# Calculated band gap and effective hole mass of crystals that contain phosphorus

Calculations with PBEsol+D3(BJ) in VASP 6.6.1 supply the band gap and effective hole mass of 6 crystals that contain phosphorus, and these values make up the table below. All structures entered the calculations in the form obtained from an earlier relaxation with r2SCAN. Unlike the other columns, the mean atomic mass is not calculated but obtained from the formula of each crystal.

| crystal | band gap (eV) | mean atomic mass (u) | hole mass (mₑ) |
|---|---|---|---|
| SiBPN4 (R3) | 4.127 | 17.99 | 1.138 |
| Al4GaP4N (Imm2) | 0.518 | 31.56 | 0.441 |
| GaAlP2 (Cm) | 1.549 | 39.66 | 0.339 |
| AlInP2 (I-42d) | 1.577 | 50.94 | 0.321 |
| Ga5AsP4 (Imm2) | 1.332 | 54.74 | 0.202 |
| Ga7As6P (R3) | 0.592 | 69.18 | 0.088 |

If the crystals are sorted by effective hole mass, they fall in exactly the reverse order of that obtained by sorting them by mean atomic mass, without exception. The largest effective hole mass in the table belongs to SiBPN4 (1.138 mₑ), the smallest to Ga7As6P (0.088 mₑ).